# C-axis product of resistivity and mean free path, basal-plane Drude plasma energy and elastic constant C12 of crystals of the CdI2 type

Calculations with r2SCAN in the unnamed plane-wave code gave c-axis product of resistivity and mean free path, basal-plane Drude plasma energy and elastic constant C12 for 12 crystals of the CdI2 type, as tabulated below.

| crystal | c-axis product of resistivity and mean free path (×10⁻¹⁶ Ω m²) | basal-plane Drude plasma energy (eV) | C12 (GPa) |
|---|---|---|---|
| Li2F | 292.580 | 5.628 | 22 |
| SrSi2 | 56.499 | 3.154 | 46 |
| Ag2F | 100.710 | 5.619 | 68 |
| Hf2C | 24.587 | 4.476 | 69 |
| Nb2Si | 15.994 | 5.476 | 107 |
| Nb2B | 14.470 | 5.166 | 117 |
| Nb2C | 22.963 | 3.006 | 153 |
| Ta2Nb | 5.606 | 6.792 | 162 |
| TiMo2 | 7.330 | 5.888 | 164 |
| NbMo2 | 6.965 | 7.902 | 166 |
| TiW2 | 7.675 | 5.864 | 192 |
| NbRe2 | 5.848 | 8.383 | 215 |

Crystals with a larger c-axis product of resistivity and mean free path mostly have a lower elastic constant C12. TiW2 and Ta2Nb run against this tendency. TiW2 has the larger c-axis product of resistivity and mean free path, 7.675 ×10⁻¹⁶ Ω m² against 5.606 ×10⁻¹⁶ Ω m², yet its elastic constant C12 is higher: 192 GPa against 162 GPa.

Values of elastic constant C12 range from 22 GPa for Li2F to 215 GPa for NbRe2. Mean elastic constant C12 is 153 GPa for the 6 crystals that contain niobium and 94 GPa for the rest.